Computed Drude plasma energy and phonon-limited resistivity at 300 K across crystals that contain hydrogen

Here are 8 crystals that contain hydrogen with their Drude plasma energy and phonon-limited resistivity at 300 K. Every value was computed with PBEsol, and the runs were done in the unnamed plane-wave code.

| crystal | structure | Drude plasma energy (eV) | resistivity from phonons at 300 K (μΩ cm) |
|---|---|---|---|
| LaH | NiAs type | 3.755 | 39.1 |
| ZrH | P4_2/mmc | 4.127 | 25.9 |
| Na2PdH2 | I4/mmm | 2.507 | 18.3 |
| VH2 | fluorite | 5.177 | 12.0 |
| LuH2 | fluorite | 5.134 | 11.8 |
| HfH2 | I4/mmm | 4.049 | 11.8 |
| ScH2 | fluorite | 4.792 | 11.1 |
| NiH | rock salt | 5.796 | 4.2 |

The highest Drude plasma energy belongs to NiH and the lowest Drude plasma energy to Na2PdH2, with 5.796 eV and 2.507 eV respectively. The Drude plasma energy and the phonon-limited resistivity at 300 K pull in opposite directions. A higher Drude plasma energy usually means a lower phonon-limited resistivity at 300 K. Compare VH2 with ScH2: the Drude plasma energy is higher for VH2 (5.177 eV against 4.792 eV), while the phonon-limited resistivity at 300 K is higher (12.0 μΩ cm against 11.1 μΩ cm). Close in Drude plasma energy (4.127 eV and 4.049 eV), ZrH and HfH2 still end up well apart in phonon-limited resistivity at 300 K (25.9 μΩ cm and 11.8 μΩ cm).